The 10 phosphorus-doped crystals that contain oxygen in the following table were each treated with PBE in Quantum ESPRESSO, and the table shows the calculated change in volume per atom and distance to the site's neighbours.

```
crystal     crystal structure                                                              defect  change in volume (%)  mean distance to neighbours (Å)
Ba2HfTaO6              P4/mmm                                           P-doped, cell of 30 atoms                   4.6                           2.3502
IrO2                 P4_2/mnm                                           P-doped, cell of 24 atoms                   4.2                           2.1235
Mg2Zn3CdO6               P3m1                                           P-doped, cell of 36 atoms                   2.5                           2.4161
NaNO3                     R32                                           P-doped, cell of 45 atoms                   1.7                           1.4939
Nb2O5                    C2/c                                           P-doped, cell of 28 atoms                   4.0                           1.6654
Zr3HfO8                  Pmm2                                           P-doped, cell of 24 atoms                   7.9                           2.4422
Cd2SnO4                  Imma                                           P-doped, cell of 28 atoms                   3.4                           2.4766
MgZnO2                   R-3m                                           P-doped, cell of 32 atoms                   5.8                           2.3483
WO3                    P4/nmm                                           P-doped, cell of 32 atoms                   7.5                           2.2598
Mg3ZnO4                P4/mmm  P-doped, +1.6% biaxial strain in the (001) plane, cell of 32 atoms                   2.6                           2.3319
```

The largest distance to the site's neighbours here is that of P-doped Cd2SnO4, 2.4766 Å, and the smallest is found for P-doped NaNO3, 1.4939 Å. Knowing the change in volume per atom of a crystal in this table tells us little about its distance to the site's neighbours.